## Substitution energy and distance to the site's neighbours of iodine-doped crystals from calculation

Calculations with UPET at the PET-OMat-S level yielded the substitution energy and distance to the site's neighbours reported below for 15 iodine-doped crystals.

| crystal | crystal structure | defect | substitution energy (eV) | mean distance to neighbours (Å) |
|---|---|---|---|---|
| GaSe | – | I-doped, sheet, cell of 36 atoms | 0.8 | 2.8325 |
| Mg2Cd3Se5 | I-4m2 | I-doped, cell of 50 atoms | 0.5 | 3.0400 |
| MgTe | wurtzite | I-doped, cell of 36 atoms | 0.6 | 3.0518 |
| Cd4TeSe3 | P3m1 | I-doped, +2.4% biaxial strain in the (0001) plane, cell of 32 atoms | 0.3 | 3.0926 |
| CdHgS2 | R3m | I-doped, cell of 28 atoms | 0.0 | 3.0549 |
| BeSe | zinc blende | I-doped, cell of 54 atoms | 1.9 | 2.5105 |
| ZnS | R3m | I-doped, cell of 30 atoms | 1.7 | 2.7768 |
| Mg2SeS | P-4m2 | I-doped, cell of 32 atoms | 1.5 | 2.9019 |
| GeBi2Te4 | – | I-doped, sheet, cell of 28 atoms | -0.1 | 3.2781 |
| ZrHfNbTe6 | – | I-doped, sheet, cell of 27 atoms | -0.3 | 3.0033 |
| MgCdS2 | P4/mmm | I-doped, cell of 32 atoms | 1.4 | 2.9384 |
| Ga2TeSO | Imm2 | I-doped, cell of 30 atoms | 0.2 | 2.7028 |
| Ge2PBr | – | I-doped, sheet, cell of 32 atoms | 0.4 | 2.8835 |
| Y4Te4SeS | Imm2 | I-doped, cell of 30 atoms | -0.1 | 3.3196 |
| Li2BrCl | Imma | I-doped, cell of 32 atoms | 1.0 | 2.8377 |

The substitution energy tends to decrease as the distance to the site's neighbours increases, so that crystals whose distance to the site's neighbours is larger mostly show a lower substitution energy. Not all pairs follow the trend. For I-doped MgCdS2, the distance to the site's neighbours is larger than for I-doped Ga2TeSO (2.9384 Å against 2.7028 Å), while the substitution energy of I-doped MgCdS2 (1.4 eV) is higher than that of I-doped Ga2TeSO (0.2 eV). Another case of this kind is I-doped Cd4TeSe3, whose distance to the site's neighbours of 3.0926 Å exceeds the 3.0033 Å of I-doped ZrHfNbTe6, yet whose substitution energy of 0.3 eV is higher than the corresponding -0.3 eV.

All defects are neutral, and their energies refer to atoms exchanged with the pure elements.